Computed band gap, density and lattice parameter a for a set of crystals of space group P2 that contain tin

The band gap, density and lattice parameter a given below for 8 crystals of space group P2 that contain tin were obtained from PBEsol calculations performed with VASP. The mean atomic mass requires no calculation, being determined by the composition of each crystal.

| crystal | band gap (eV) | mean atomic mass (u) | density (g/cm³) | a (Å) |
|---|---|---|---|---|
| Si3SnO8 | 3.709 | 27.6 | 5.254 | 4.2713 |
| ZrHfSn2O8 | 3.052 | 52.9 | 7.315 | 4.9062 |
| Si10GeSn5 | 0.000 | 59.2 | 4.058 | 5.7637 |
| InAu9Sn2 | 0.000 | 177.1 | 16.058 | 5.6543 |
| InCu9Sn2 | 0.000 | 77.0 | 9.196 | 5.2540 |
| InAg9Sn2 | 0.000 | 110.3 | 10.125 | 5.6899 |
| ZrSn3O8 | 2.336 | 47.9 | 6.595 | 4.8465 |
| HfSiGeSnO8 | 2.473 | 43.8 | 7.280 | 4.7669 |

Averaged over the 4 crystals that contain oxygen, the band gap is 2.893 eV. For the other crystals the average is 0.000 eV. As a rule, though not in every case, the mean atomic mass is lower for crystals whose band gap is larger. ZrHfSn2O8 and ZrSn3O8 provide a counterexample. The band gap of ZrHfSn2O8 is larger (3.052 eV against 2.336 eV), but the mean atomic mass of ZrHfSn2O8 is higher (52.9 u against 47.9 u).